### Crystals that contain arsenic and their density of states near the Fermi level and formation energy

The table below lists the density of states near the Fermi level and formation energy of 17 crystals that contain arsenic, calculated with LDA in CP2K 2026.2.

```json
[
  {"crystal": "Al2Ga2AsN3", "structure": "Pm", "DOS within 0.2 eV of the Fermi level (states/eV per atom)": 0.046, "formation energy (eV/atom)": -0.757},
  {"crystal": "Al3Ga2As2N3", "structure": "Cm", "DOS within 0.2 eV of the Fermi level (states/eV per atom)": 0.173, "formation energy (eV/atom)": -0.715},
  {"crystal": "CaFe2As2", "structure": "I4/mmm", "DOS within 0.2 eV of the Fermi level (states/eV per atom)": 0.481, "formation energy (eV/atom)": -0.582},
  {"crystal": "CaCd2BiAs", "structure": "P3m1", "DOS within 0.2 eV of the Fermi level (states/eV per atom)": 0.044, "formation energy (eV/atom)": -0.466},
  {"crystal": "MnAs", "structure": "Pnma", "DOS within 0.2 eV of the Fermi level (states/eV per atom)": 0.543, "formation energy (eV/atom)": -0.318},
  {"crystal": "Ga3Sb2As2N3", "structure": "R3m", "DOS within 0.2 eV of the Fermi level (states/eV per atom)": 0.187, "formation energy (eV/atom)": -0.249},
  {"crystal": "ScIn2AsP2", "structure": "P-6m2", "DOS within 0.2 eV of the Fermi level (states/eV per atom)": 0.130, "formation energy (eV/atom)": -0.238},
  {"crystal": "V2SiAs2S2", "structure": "P-6m2", "DOS within 0.2 eV of the Fermi level (states/eV per atom)": 0.570, "formation energy (eV/atom)": -0.197},
  {"crystal": "Al2InBiAs2", "structure": "P3m1", "DOS within 0.2 eV of the Fermi level (states/eV per atom)": 0.157, "formation energy (eV/atom)": -0.184},
  {"crystal": "Ga4Sb3As", "structure": "P-43m", "DOS within 0.2 eV of the Fermi level (states/eV per atom)": 0.022, "formation energy (eV/atom)": -0.176},
  {"crystal": "AgAsSe2", "structure": "R-3m", "DOS within 0.2 eV of the Fermi level (states/eV per atom)": 0.196, "formation energy (eV/atom)": -0.097},
  {"crystal": "Al2InBAs4", "structure": "P3m1", "DOS within 0.2 eV of the Fermi level (states/eV per atom)": 0.040, "formation energy (eV/atom)": -0.082},
  {"crystal": "InB3As2N2", "structure": "P3m1", "DOS within 0.2 eV of the Fermi level (states/eV per atom)": 0.060, "formation energy (eV/atom)": 0.008},
  {"crystal": "GaSb3As3P", "structure": "Pmm2", "DOS within 0.2 eV of the Fermi level (states/eV per atom)": 0.227, "formation energy (eV/atom)": 0.016},
  {"crystal": "As2Te", "structure": "P4/nmm", "DOS within 0.2 eV of the Fermi level (states/eV per atom)": 0.286, "formation energy (eV/atom)": 0.064},
  {"crystal": "CdSiAs2", "structure": "P3m1", "DOS within 0.2 eV of the Fermi level (states/eV per atom)": 0.383, "formation energy (eV/atom)": 0.090},
  {"crystal": "InBSbAs", "structure": "Pmm2", "DOS within 0.2 eV of the Fermi level (states/eV per atom)": 0.460, "formation energy (eV/atom)": 0.303}
]
```

InBSbAs has the highest formation energy, 0.303 eV/atom, and Al2Ga2AsN3 the lowest, −0.757 eV/atom. The formation energy does not follow the density of states near the Fermi level in any clear way here. The 3 crystals that contain boron have a mean formation energy of 0.076 eV/atom, the others one of −0.272 eV/atom.